# Calculated volume per atom, formation energy and density of crystals of space group Pmn2_1

Below are 13 crystals of space group Pmn2_1. Their volume per atom, formation energy and density come from WC calculations run in SIESTA.

```
crystal       volume per atom (Å³)  formation energy (eV/atom)  density (g/cm³)
NiAuB                         11.8                       0.130             12.5
PdPtSiGe                      15.6                      −0.553             10.7
CoPtSi2                       13.3                      −0.639              9.7
NiPdB                         11.1                      −0.176              8.8
WSnO5                         14.4                      −1.785              6.3
AlCuTe2                       27.6                      −0.169              5.2
ZnCu2GeSe2S2                  20.3                      −0.354              5.0
AlCuSe2                       22.0                      −0.497              4.7
ScVSi2                        15.2                      −0.664              4.2
MgZnSe2                       24.8                      −0.927              4.1
AlGaPN                        15.4                      −0.534              3.8
K2Na2AsCl                     29.3                      −0.948              2.2
K2Na2PCl                      28.1                      −0.902              1.9
```

Crystals with a higher density mostly have a smaller volume per atom, though not in every case. AlCuTe2 and AlGaPN go the other way. Although the density of AlCuTe2 is higher (5.2 g/cm³ versus 3.8 g/cm³), its volume per atom of 27.6 Å³ is larger than the 15.4 Å³ found for AlGaPN. Compared with AlGaPN, the crystal AlCuTe2 is denser despite its larger volume per atom. The explanation lies in the mean atomic mass, 86.4 u for AlCuTe2 and 35.4 u for AlGaPN. Density divides this mass by the volume per atom, so the heavier atoms give the higher value. The same holds for PdPtSiGe against WSnO5. With 10.7 g/cm³, the density of PdPtSiGe is higher than that of WSnO5 (6.3 g/cm³), and still the volume per atom of PdPtSiGe, 15.6 Å³, is larger than that of WSnO5, 14.4 Å³. Mean atomic mass: 100.6 u for PdPtSiGe, 54.6 u for WSnO5. This explains why PdPtSiGe is the denser of the two although its volume per atom is larger. Density is the ratio of these two quantities, and here the mass wins. The density is highest for NiAuB (12.5 g/cm³) and lowest for K2Na2PCl (1.9 g/cm³).